This table gives the mean nearest-neighbour distance, minimum direct gap and effective electron mass of 13 crystals that contain oxygen. The values come from PBE calculations run in VASP. The column with the mean atomic mass comes from the formula alone.

```
crystal              mean nearest-neighbour distance (Å)  minimum direct gap (eV)  electron mass (mₑ)  mean atomic mass (u)
La2LuScO6 (P3m1)                                    2.25                      3.7                1.32                  59.4
ZrTi2Pb3O9 (P4/mmm)                                 2.15                      1.7                0.77                  63.5
Ti2AlGa3O9 (P-3m1)                                  1.94                      0.4                0.73                  31.7
Li4SiCO6 (C2)                                       1.62                      3.7                0.68                  13.7
MgSnB2O6 (R-3)                                      1.53                      3.7                0.68                  26.1
Ag2SiO3 (Cmcm)                                      1.82                      1.0                0.65                  48.6
K2CO3 (P6_3/mmc)                                    1.81                      3.3                0.61                  23.0
KLaZr2O6 (P4/mmm)                                   2.24                      3.3                0.61                  45.6
Sr2ZrHfO6 (P4mm)                                    2.20                      3.8                0.59                  54.1
LaHf2CuO6 (P4/mmm)                                  2.20                      1.2                0.43                  65.5
ScZn3GaO6 (R3m)                                     2.00                      1.1                0.22                  37.0
SiGeSn2O8 (Imm2)                                    1.88                      1.4                0.22                  38.8
Li5AsO (F-43m)                                      2.09                      0.4                0.07                  17.9
```

The largest mean nearest-neighbour distance in the table belongs to La2LuScO6, at 2.25 Å. The smallest belongs to MgSnB2O6, at 1.53 Å. A higher mean atomic mass tends to go with a larger mean nearest-neighbour distance. The rule does not hold for every pair.

Ag2SiO3 and Li5AsO form an exception. The mean atomic mass of Ag2SiO3 is 48.6 u, against 17.9 u for Li5AsO. The mean nearest-neighbour distance of Ag2SiO3 is 1.82 Å, which is smaller than the 2.09 Å of Li5AsO. Likewise, ZrTi2Pb3O9 runs against the tendency when compared with KLaZr2O6. Its mean atomic mass of 63.5 u is higher than the 45.6 u of KLaZr2O6. Its mean nearest-neighbour distance of 2.15 Å is smaller than the 2.24 Å of KLaZr2O6.